## Results for crystals of two elements: density of states near the Fermi level and Debye temperature

Listed here are the density of states near the Fermi level and Debye temperature of 10 crystals of two elements, as obtained from r2SCAN calculations run in the unnamed code.

```json
[
  {"crystal": "LuB2 (P6/mmm)", "DOS within 0.2 eV of the Fermi level (states/eV per atom)": 0.261, "elastic Debye temperature (K)": 632},
  {"crystal": "LuAl3 (Cu3Au type)", "DOS within 0.2 eV of the Fermi level (states/eV per atom)": 0.285, "elastic Debye temperature (K)": 446},
  {"crystal": "NbZn3 (Cu3Au type)", "DOS within 0.2 eV of the Fermi level (states/eV per atom)": 0.328, "elastic Debye temperature (K)": 425},
  {"crystal": "Al3Cu (Cu3Au type)", "DOS within 0.2 eV of the Fermi level (states/eV per atom)": 0.343, "elastic Debye temperature (K)": 451},
  {"crystal": "YAu (CsCl type)", "DOS within 0.2 eV of the Fermi level (states/eV per atom)": 0.524, "elastic Debye temperature (K)": 209},
  {"crystal": "ThPt (Cmcm)", "DOS within 0.2 eV of the Fermi level (states/eV per atom)": 0.613, "elastic Debye temperature (K)": 159},
  {"crystal": "ThP (CsCl type)", "DOS within 0.2 eV of the Fermi level (states/eV per atom)": 0.736, "elastic Debye temperature (K)": 240},
  {"crystal": "PaN (NiAs type)", "DOS within 0.2 eV of the Fermi level (states/eV per atom)": 0.949, "elastic Debye temperature (K)": 286},
  {"crystal": "PaN (wurtzite)", "DOS within 0.2 eV of the Fermi level (states/eV per atom)": 1.178, "elastic Debye temperature (K)": 246},
  {"crystal": "Ba3O (P6_3/mcm)", "DOS within 0.2 eV of the Fermi level (states/eV per atom)": 1.296, "elastic Debye temperature (K)": 116}
]
```

No crystal in the table exceeds the density of states near the Fermi level of Ba3O, which is 1.296 states/eV per atom, and none falls below that of LuB2, which is 0.261 states/eV per atom. If one sorts the crystals by Debye temperature, the density of states near the Fermi level mostly moves the other way: a higher Debye temperature tends to come with a lower density of states near the Fermi level. The tendency does not hold for PaN (NiAs type) and YAu. With 286 K against 209 K, PaN (NiAs type) has the higher Debye temperature, but with 0.949 states/eV per atom against 0.524 states/eV per atom, its density of states near the Fermi level is higher.